Computed band gap, Young's modulus, density and volume per atom for crystals of four elements

The following table summarizes the band gap, Young's modulus, density and volume per atom calculated for 6 crystals of four elements, where every calculation used HISS+SOC in the unnamed plane-wave code.

| crystal | band gap (eV) | Young's modulus (GPa) | density (g/cm³) | volume per atom (Å³) |
|---|---|---|---|---|
| Ga4GeSb2Te (I-42m) | 0.9 | 93.5 | 5.498 | 27.28 |
| Li2TaNbSe6 (R3) | 1.3 | 68.7 | 5.761 | 21.95 |
| Al4GeSb2Te (I-42m) | 1.6 | 87.7 | 4.122 | 27.78 |
| Li2Ga2Se3S (C2) | 3.9 | 57.1 | 3.955 | 22.16 |
| LiGaSeS (I2_12_12_1) | 4.2 | 60.6 | 3.660 | 21.29 |
| Li2Ga2SeS3 (C2) | 4.5 | 63.5 | 3.326 | 20.50 |

The band gap tends to decrease as the Young's modulus increases, so that crystals whose Young's modulus is higher mostly show a smaller band gap. For Li2Ga2SeS3 and Li2Ga2Se3S the tendency does not hold. With 63.5 GPa, the Young's modulus of Li2Ga2SeS3 is higher than the 57.1 GPa of Li2Ga2Se3S, yet its band gap, 4.5 eV, is larger than 3.9 eV. Of all entries, Ga4GeSb2Te shows the highest Young's modulus, 93.5 GPa, and Li2Ga2Se3S the lowest, 57.1 GPa. The 3 crystals that contain sulfur have a mean Young's modulus of 60.4 GPa, while the remaining ones average 83.3 GPa.